# Crystals of two elements and their Fermi velocity, mean nearest-neighbour distance and formation energy

The table below lists the Fermi velocity, mean nearest-neighbour distance and formation energy of 11 crystals of two elements, calculated with PBE+D4 in VASP 6.6.1. Unlike the other columns, the mean atomic mass follows from the formula alone and was not calculated.

```
crystal	structure	mean atomic mass (u)	mean Fermi velocity (×10⁵ m/s)	mean nearest-neighbour distance (Å)	formation energy (eV/atom)
SiC	WC type	20.0	10.8	2.0751	0.9445
CuCl2	fluorite	44.8	1.7	2.6397	-0.1319
CuCl2	P4/mmm	44.8	4.3	2.2444	-0.3295
CuCl2	R-3m	44.8	1.4	2.4211	-0.5157
GaSe	rock salt	74.3	10.1	2.7189	-0.4044
GaSe	NiAs type	74.3	8.8	2.7384	-0.3812
AlSb	NiAs type	74.4	8.3	2.8428	0.0289
BiSb	wurtzite	165.4	3.4	2.9691	0.2168
BiSb	rock salt	165.4	7.3	3.1479	0.0219
BiSb	zinc blende	165.4	5.6	3.0443	0.3704
BiSb	NiAs type	165.4	7.3	3.1685	0.0783
```

For Fermi velocity, the extremes are SiC with 10.8 ×10⁵ m/s and CuCl2 (R-3m) with 1.4 ×10⁵ m/s. Sorting the entries by formation energy gives no recognizable pattern in the Fermi velocity.